Listed below are 8 films with (111) faces together with their work function and mean nearest-neighbour distance. All values were calculated with PBEsol using Quantum ESPRESSO 7.5.

| crystal | crystal structure | film | work function (eV) | mean nearest-neighbour distance (Å) |
|---|---|---|---|---|
| LiAu3(111) | Cu3Au type | 6.9 Å | 4.74 | 2.7918 |
| Pt(111) | fcc | 20.5 Å | 5.79 | 2.7624 |
| Pd(111) | fcc | 17.9 Å | 5.37 | 2.7402 |
| Au(111) | bcc | 3.7 Å | 5.21 | 2.6780 |
| Rh(111) | fcc | 6.6 Å | 5.21 | 2.6303 |
| Cu3Au(111) | Cu3Au type | 8.6 Å | 5.02 | 2.5756 |
| K2MoCl6(111) | Fm-3m | 5.6 Å | 5.13 | 2.5535 |
| Mn2Ni3Pt3(111) | – | 8 Å, Pt at the surface | 5.46 | 2.4479 |

Among the listed crystals, the mean nearest-neighbour distance is largest for LiAu3(111), at 2.7918 Å, and smallest for Mn2Ni3Pt3(111), at 2.4479 Å. Between mean nearest-neighbour distance and work function, no clear connection can be made out for these crystals.